The table lists the formation energy and mean nearest-neighbour distance of 13 crystals that contain cerium, calculated with PET-OMat-S in UPET 0.3.1.

```
crystal              formation energy (eV/atom)  mean nearest-neighbour distance (Å)
CeHfN2 (P4/mmm)                           -1.55                               2.3957
CePdAs (P6_3/mmc)                         -1.12                               2.7478
Li2CeAs2 (P-3m1)                          -0.99                               2.7182
CeYZn2Cu2P4 (Pc)                          -0.77                               2.4797
CeZnCuP2 (P3m1)                           -0.75                               2.5074
CeHgPd (P-62m)                            -0.60                               2.9455
Ce4MnFe3Si4 (P-4m2)                       -0.59                               2.5295
CeAlSi (I4_1md)                           -0.58                               2.6852
LaCeH6 (R-3m)                             -0.54                               2.3590
CeCu2Ge2 (I4/mmm)                         -0.50                               2.5993
CeIn2As2 (P-3m1)                          -0.40                               2.8807
LaCeRu2Sn2 (P-6m2)                        -0.39                               2.8896
CeB3C3 (R3m)                              -0.14                               1.6774
```

CeB3C3 has the highest formation energy of all entries, -0.14 eV/atom, while CeHfN2 has the lowest formation energy, -1.55 eV/atom. The mean nearest-neighbour distance and the formation energy show no systematic relation here. A similar mean nearest-neighbour distance does not imply a similar formation energy, as seen for CeHfN2 (2.3957 Å, -1.55 eV/atom) and LaCeH6 (2.3590 Å, -0.54 eV/atom). The calculations give no information on the synthesizability of all of these crystals. Several exist only as computed structures.